Work function and density of states near the Fermi level for a set of films with (010) faces that contain silicon

This table gives the work function and density of states near the Fermi level for 9 films with (010) faces that contain silicon. The values come from calculations with LDA, done in GPAW.

| crystal | crystal structure | film | work function (eV) | DOS within 0.2 eV of the Fermi level (states/eV per atom) |
|---|---|---|---|---|
| PdPtSi2(010) | P2_1/m | 3.6 Å | 5.1 | 0.65 |
| TaSiGe(010) | Fdd2 | 4.4 Å | 4.5 | 0.57 |
| ZrTiSi4(010) | Amm2 | 3.6 Å | 4.5 | 0.96 |
| ZrTiSi2(010) | Pmc2_1 | 15.3 Å | 4.0 | 0.61 |
| WSiGe(010) | Cmmm | 11.9 Å | 4.6 | 0.45 |
| Ti2Si2GeSn(010) | – | 8 Å, Sn at the surface | 4.7 | 0.66 |
| TiTaSi2(010) | Cmmm | 11.1 Å | 4.2 | 0.60 |
| NiPtSi2(010) | Pmc2_1 | 5.7 Å | 5.0 | 0.58 |
| TiSi(010) | Pnma | 5.4 Å | 4.3 | 0.62 |

Knowing the work function of a crystal here says little about its density of states near the Fermi level. The density of states near the Fermi level of ZrTiSi4(010) is 0.96 states/eV per atom, the highest in the table. The density of states near the Fermi level of WSiGe(010) is 0.45 states/eV per atom, the lowest.